We calculated the energy above the bulk, work function and mean nearest-neighbour distance of 12 sheets that contain selenium with r2SCAN+D3(BJ), using VASP. The results are shown in the table below.

<table>
<tr><th>crystal</th><th>form</th><th>energy above the bulk (J/m²)</th><th>work function (eV)</th><th>mean nearest-neighbour distance (Å)</th></tr>
<tr><td>CuSe</td><td>3 layers</td><td>0.66</td><td>5.784</td><td>2.41</td></tr>
<tr><td>NbW3Se4S4</td><td>single layer</td><td>0.48</td><td>5.646</td><td>2.45</td></tr>
<tr><td>VSe2</td><td>3 layers</td><td>0.48</td><td>5.175</td><td>2.47</td></tr>
<tr><td>ReMoSe4</td><td>single layer</td><td>0.46</td><td>4.455</td><td>2.51</td></tr>
<tr><td>NbMoSe4</td><td>2 layers</td><td>0.50</td><td>5.702</td><td>2.55</td></tr>
<tr><td>VSnSe4</td><td>2 layers</td><td>0.36</td><td>5.872</td><td>2.55</td></tr>
<tr><td>VSn2Se6</td><td>single layer</td><td>0.33</td><td>5.983</td><td>2.55</td></tr>
<tr><td>SrSbSe2F</td><td>2 layers</td><td>0.51</td><td>4.892</td><td>2.58</td></tr>
<tr><td>NbSbSe4</td><td>single layer</td><td>0.32</td><td>5.391</td><td>2.60</td></tr>
<tr><td>HfSnSe4</td><td>single layer</td><td>0.30</td><td>6.141</td><td>2.68</td></tr>
<tr><td>InSbSe3</td><td>single layer</td><td>0.32</td><td>5.533</td><td>2.76</td></tr>
<tr><td>Bi3Se4</td><td>2 layers</td><td>0.30</td><td>4.620</td><td>2.90</td></tr>
</table>

It is natural to ask whether the work function and the mean nearest-neighbour distance are linked. For the crystals in this table, there is no clear sign that they are. Of all the crystals in the table, HfSnSe4 has the largest work function, at 6.141 eV, and ReMoSe4 has the smallest work function, at 4.455 eV. If we pick out the 3 crystals that contain tin, their mean work function comes to 5.999 eV. The others have a mean work function of 5.244 eV.